Computed maximum atomic spin moments of some crystals that contain tellurium

Here we compare 7 crystals that contain tellurium by their maximum atomic spin moments. The values are not measured but calculated, with LDA in SIESTA 5.4.2. The calculations use structures that had previously been relaxed with rVV10. Note the difference in kind: the mean atomic mass comes from the formula, not from the calculations.

```
crystal            max. spin moment of an atom (μB)  mean atomic mass (u)
Cr2Pb2Te5 (P-3m1)                              3.27                   128
MgTiSnTe4 (R3m)                                0.40                   100
ReMoTe4 (P-6m2)                                0.00                   132
TiFeTe4 (P2/m)                                 1.94                   102
VGe2SbTe5 (P3m1)                               2.23                   106
Mn2Pb2Te5 (P-3m1)                              3.94                   129
Cr2SiGeTe6 (R3)                                3.16                    97
```

Looking down the column for maximum atomic spin moment, we find the largest value for Mn2Pb2Te5 (3.94 μB) and the smallest for ReMoTe4 (0.00 μB). There is no obvious connection here between maximum atomic spin moment and mean atomic mass.

It should be borne in mind that such calculations say nothing about whether each of these crystals can be prepared. Some are known only on paper.